Table of minimum direct gaps for crystals that contain oxygen

For 16 crystals that contain oxygen, the minimum direct gaps were calculated with PBEsol using GPAW, and the results are collected in the table below. All structures were first relaxed with PBE and then used unchanged in the calculations. The mean atomic mass column is taken from the formula rather than from the calculations.

<table>
<tr><th>crystal</th><th>mean atomic mass (u)</th><th>minimum direct gap (eV)</th></tr>
<tr><td>BaCNClO (P2_1/m)</td><td>42.96</td><td>5.2</td></tr>
<tr><td>ZrHfSi2O8 (I-4)</td><td>37.82</td><td>4.4</td></tr>
<tr><td>Sr2NbInO6 (Fm-3m)</td><td>47.90</td><td>3.5</td></tr>
<tr><td>RbLuO2 (R-3m)</td><td>73.11</td><td>3.2</td></tr>
<tr><td>Ca2ZrTiO6 (Pmm2)</td><td>31.52</td><td>3.1</td></tr>
<tr><td>LiNbWO6 (R3)</td><td>42.19</td><td>2.8</td></tr>
<tr><td>TaNbO5 (Pm)</td><td>50.55</td><td>2.4</td></tr>
<tr><td>Ba2SrTi3O9 (P4mm)</td><td>43.32</td><td>2.3</td></tr>
<tr><td>SnSiO4 (Fmmm)</td><td>35.13</td><td>2.1</td></tr>
<tr><td>Ti2N2O (Cmc2_1)</td><td>27.95</td><td>2.1</td></tr>
<tr><td>SrTiO3 (P6_3/mmc)</td><td>36.70</td><td>1.8</td></tr>
<tr><td>Sr2TaAlO6 (P4/mmm)</td><td>47.92</td><td>1.6</td></tr>
<tr><td>Na2PtO3 (Fddd)</td><td>48.18</td><td>1.5</td></tr>
<tr><td>GaInO3 (R3c)</td><td>46.51</td><td>1.4</td></tr>
<tr><td>La2TiSnO6 (R-3)</td><td>54.04</td><td>1.4</td></tr>
<tr><td>Zn3SnO4 (P3m1)</td><td>47.36</td><td>0.6</td></tr>
</table>

Of the crystals listed, BaCNClO has the largest minimum direct gap (5.2 eV) and Zn3SnO4 the smallest (0.6 eV). There is no obvious connection between the mean atomic mass and the minimum direct gap of these crystals.